# Data memo: defect formation energy and gap between filled and empty levels of point defects in crystals that contain nitrogen

Below are calculated values of defect formation energy and gap between filled and empty levels for 6 point defects in crystals that contain nitrogen. All calculations used PBE in ABINIT.

```
crystal	crystal structure	defect	defect formation energy (eV)	gap between filled and empty levels (eV)
Ge2SiN4	Cc	Si vacancy, cell of 27 atoms	9.599	0.111
Sc2AlN3	Immm	Li interstitial, cell of 31 atoms	2.460	0.000
Sc2InN3	P-3m1	N vacancy (site 2 of 4), cell of 35 atoms	1.182	0.000
AlGa3In2N6	Cm	Al-on-Ga antisite (site 2 of 3), cell of 36 atoms	-1.848	1.101
Si3Ge2SnN8	Pm	Si vacancy (site 1 of 3), cell of 27 atoms	6.857	0.141
Al6GaBN8	P-42m	N vacancy (next to 3 Al and 1 Ga), cell of 31 atoms	4.642	0.000
```

Sorting by defect formation energy gives no clear ordering of the gap between filled and empty levels.

The energies given are for neutral defects. Atoms added or removed are exchanged with the pure elements.